For 8 crystals that contain antimony, the table gives the elastic constant C11 and mean nearest-neighbour distance as calculated with PBE in VASP.

```
crystal,structure,C11 (GPa),mean nearest-neighbour distance (Å)
Al4InSb5,R3m,87,2.707
GaBSbAs,P3m1,122,2.339
GaIn2Sb3,P3m1,68,2.784
Al4Bi2SbP,P3m1,83,2.610
Na3SbSe4,I-43m,31,2.739
Al3Ga2SbAs4,R3m,112,2.502
In4SbAs3,P-43m,65,2.715
V6SnSb,Pm-3,294,2.511
```

The elastic constant C11 ranges from 31 GPa for Na3SbSe4 to 294 GPa for V6SnSb. The mean nearest-neighbour distance and the elastic constant C11 mostly move in opposite directions in this table. The tendency fails for Al4InSb5 against Al4Bi2SbP: the mean nearest-neighbour distance of Al4InSb5 is larger (2.707 Å versus 2.610 Å), and still its elastic constant C11 is higher (87 GPa versus 83 GPa). With a mean nearest-neighbour distance of 2.502 Å for Al3Ga2SbAs4 and 2.511 Å for V6SnSb, the two are close. Their elastic constant C11 is not: 112 GPa and 294 GPa.